Point defects in crystals that contain cobalt and their calculated density of states near the Fermi level, change in volume per atom and substitution energy

Listed below are the calculated density of states near the Fermi level, change in volume per atom and substitution energy of 10 point defects in crystals that contain cobalt. All values come from r2SCAN calculations carried out in the unnamed plane-wave code.

```
crystal,crystal structure,defect,DOS within 0.4 eV of the Fermi level (states/eV per atom),change in volume (%),substitution energy (eV)
Co2Ni2Si7Ge,Fmm2,"In-doped, cell of 24 atoms",0.2,3.443,1.550
Co3NiSi8,Cmmm,"Ru-doped, cell of 24 atoms",0.3,2.453,0.698
CoNiSi2,Pmc2_1,"Ga-doped, cell of 32 atoms",0.3,0.559,0.701
Al3Co,P4/mmm,"Mn-doped, cell of 32 atoms",0.4,1.106,0.692
AlCo,CsCl type,"Ni-doped, cell of 32 atoms",0.5,0.320,-0.005
MnCo2Sn,Heusler,"Fe-doped, cell of 32 atoms",0.5,1.217,0.812
La2FeCoSi2,P-4m2,"Ge-doped, cell of 24 atoms",0.5,0.244,0.283
Co,hcp,"Ge-doped, cell of 36 atoms",0.8,1.087,-0.016
Zr6In2Co,P-62m,"Hf-doped, cell of 27 atoms",1.1,-0.229,0.175
TiCo2,cubic Laves,"Ni-doped, cell of 24 atoms",1.3,0.204,-0.249
```

The table shows a tendency for the density of states near the Fermi level to be lower in crystals whose change in volume per atom is larger. An exception is found in Fe-doped MnCo2Sn and Ga-doped CoNiSi2: although the change in volume per atom of Fe-doped MnCo2Sn is larger (1.217 % against 0.559 %), its density of states near the Fermi level is higher than that of Ga-doped CoNiSi2 (0.5 states/eV per atom against 0.3 states/eV per atom). Similarly, Ge-doped Co and Ni-doped AlCo do not conform. The change in volume per atom of Ge-doped Co, 1.087 %, is larger than the 0.320 % of Ni-doped AlCo. Even so, the density of states near the Fermi level of Ge-doped Co (0.8 states/eV per atom) is higher than that of Ni-doped AlCo (0.5 states/eV per atom). For the 3 crystals that contain nickel, the change in volume per atom averages 2.152 %. The other crystals average 0.564 %.

Each defect is taken to be neutral, and its energy is referred to the pure elements as the source and sink of atoms.